What follows is a table of 12 films that contain oxygen with their electron affinity, surface energy and mean nearest-neighbour distance. None of the values is measured. All were calculated at the PBEsol level using Quantum ESPRESSO.

```
crystal	crystal structure	film	electron affinity (eV)	surface energy (J/m²)	mean nearest-neighbour distance (Å)
SnSiO4(010)	Cmmm	16.1 Å	5.709	1.29	1.843
GeSnO4(100)	P-42_1m	9.2 Å	6.314	1.09	1.897
PdAs2O6(11-20)	P-31m	7.3 Å	6.442	0.97	1.843
SiO2(100)	P4_12_12	5.0 Å	2.822	0.67	1.631
LaBO3(010)	Pnma	5.1 Å	2.663	1.29	1.552
Al2O3(110)	C2/m	8.5 Å	3.176	2.02	1.767
Sr2HfTiO6(100)	I4/m	11.2 Å	3.170	1.17	2.041
ScGaO3(10-10)	P6_3/mmc	11.4 Å	3.529	0.88	1.969
SrAs2O6(11-20)	P-31m	9.8 Å	4.620	0.89	1.877
K2PdO2(010)	Immm	5.3 Å	1.522	0.50	2.199
ZrO2(101)	P4_2/nmc	11.8 Å	3.196	1.17	2.070
SrO(110)	rock salt	3.6 Å	1.345	0.95	2.281
```

The electron affinity spans from 1.345 eV for SrO(110) up to 6.442 eV for PdAs2O6(11-20). Between the electron affinity and the mean nearest-neighbour distance there is no clear relation in this table.